Calculated density, density of states near the Fermi level and mean nearest-neighbour distance for crystals of four elements

This page collects calculated values of density, density of states near the Fermi level and mean nearest-neighbour distance for 10 crystals of four elements. All calculations were carried out in VASP with PBE.

```
crystal,structure,density (g/cm³),DOS within 0.2 eV of the Fermi level (states/eV per atom),mean nearest-neighbour distance (Å)
Ba2CdGeO5,Pmm2,5.71,0.157,2.1375
Sc2Cu3Ru3C2,P4mm,7.59,0.423,2.1415
ZrHfCr2N4,P2/m,8.66,0.231,2.1488
ZrTi2Nb2N5,R3m,6.95,0.398,2.1813
Ga2InAs2N,P3m1,5.41,0.141,2.2881
Cs2ZnMoF6,Fm-3m,3.79,0.766,2.3798
In4SbAs2N,Pm,5.72,0.121,2.4639
Ti2V2PdSi3,Pmmm,5.79,0.822,2.5734
TiCo3Ir3Mo,P-4m2,14.13,0.701,2.6246
LiYAlSi2,Imm2,3.10,0.466,2.6483
```

The highest density in the table belongs to TiCo3Ir3Mo (14.13 g/cm³), and the lowest to LiYAlSi2 (3.10 g/cm³). The mean nearest-neighbour distances and densities listed here do not follow each other in any evident way.